Table of density, band gap and volume per atom for crystals of space group P4/mmm that contain hydrogen

For 6 crystals of space group P4/mmm that contain hydrogen I calculated the density, band gap and volume per atom with AM05, using SIESTA 5.4.2. The results are in the table below.

| crystal | density (g/cm³) | band gap (eV) | volume per atom (Å³) |
|---|---|---|---|
| K2HI | 2.2 | 2.96 | 38.67 |
| RbKH2 | 2.1 | 2.77 | 25.53 |
| BaSrH4 | 3.4 | 0.69 | 18.68 |
| SrMgH4 | 2.6 | 0.00 | 12.45 |
| SrZnH4 | 3.8 | 0.00 | 11.46 |
| K2FeCuH6 | 3.1 | 0.00 | 10.81 |

Density ranges from 2.1 g/cm³ for RbKH2 up to 3.8 g/cm³ for SrZnH4. On the whole, volume per atom falls as density rises in this table, with some exceptions. K2HI does not fit the trend. Compared with RbKH2, its density is higher (2.2 g/cm³ against 2.1 g/cm³), while its volume per atom is larger (38.67 Å³ against 25.53 Å³). I would have expected K2HI to be less dense than RbKH2, given its larger volume per atom. Its atoms are heavier on average, though (51.53 u against 31.65 u), and with density equal to mean atomic mass over volume per atom, that explains the result. Of the entries, 3 contain potassium. Their mean density is 2.5 g/cm³, while the other crystals come to 3.3 g/cm³.